### Calculated formation energy and mean nearest-neighbour distance of crystals that contain calcium

The table below lists the formation energy and mean nearest-neighbour distance I have calculated so far for 8 crystals that contain calcium, using SevenNet-0 in SevenNet. Unlike the other columns, the mean atomic mass needs no calculation beyond the formula.

```
crystal	structure	formation energy (eV/atom)	mean nearest-neighbour distance (Å)	mean atomic mass (u)
CaIn2BiP	P6_3mc	-0.39	2.848	101.93
CaIn2SbP	P6_3mc	-0.48	2.827	84.49
CaIn2AsP	P6_3mc	-0.60	2.753	75.12
CaMg3Se4	Pm-3m	-1.38	2.822	53.61
Ca2In2O5	Ima2	-2.17	2.147	43.31
Ca2TiPbO6	Fm-3m	-2.29	2.144	43.12
CaS3	Pmm2	-0.81	2.478	34.06
CaMgZn2O4	P-42m	-2.06	2.046	32.39
```

Broadly, a crystal with a higher mean atomic mass also has a larger mean nearest-neighbour distance in these results. The trend fails for CaIn2AsP and CaMg3Se4. CaIn2AsP leads in mean atomic mass, 75.12 u to 53.61 u, and yet its mean nearest-neighbour distance of 2.753 Å is smaller than the 2.822 Å of CaMg3Se4. Down the group, the mean nearest-neighbour distance goes up at every step: CaIn2AsP 2.753 Å, CaIn2SbP 2.827 Å, CaIn2BiP 2.848 Å. CaIn2BiP comes out with the largest mean nearest-neighbour distance in the table, 2.848 Å, while the smallest mean nearest-neighbour distance, 2.046 Å, belongs to CaMgZn2O4.